# Fermi velocity and mean nearest-neighbour distance of crystals of two elements

Calculations with optB88-vdW in VASP were carried out for 13 crystals of two elements, and the resulting Fermi velocity and mean nearest-neighbour distance are tabulated below.

| crystal | mean Fermi velocity (×10⁵ m/s) | mean nearest-neighbour distance (Å) |
|---|---|---|
| VN (wurtzite) | 2.166 | 1.869 |
| Ta2H (C2/m) | 5.333 | 1.928 |
| TiN (rock salt) | 6.846 | 2.123 |
| HfN (rock salt) | 10.610 | 2.266 |
| ZrN (rock salt) | 9.916 | 2.298 |
| FeCo (R-3m) | 2.786 | 2.503 |
| TaGe (P6_3/mmc) | 3.732 | 2.562 |
| TaSi (Cmmm) | 8.004 | 2.597 |
| Sr2N (R-3m) | 4.460 | 2.601 |
| AlAg (I4_1/amd) | 10.446 | 2.864 |
| InAs (rock salt) | 7.913 | 2.882 |
| InSe (rock salt) | 7.980 | 2.961 |
| CaMg3 (Fm-3m) | 6.214 | 3.217 |

The mean nearest-neighbour distance and the Fermi velocity do not appear to be related in any clear way here. In the series TiN 6.846 ×10⁵ m/s, ZrN 9.916 ×10⁵ m/s, HfN 10.610 ×10⁵ m/s, one element moves down its group at each step, and the Fermi velocity rises each time. The mean nearest-neighbour distance of TaSi (2.597 Å) is close to that of Sr2N (2.601 Å), while the Fermi velocity differs markedly: 8.004 ×10⁵ m/s against 4.460 ×10⁵ m/s. The highest Fermi velocity in the table is found for HfN (10.610 ×10⁵ m/s), the lowest for VN (2.166 ×10⁵ m/s).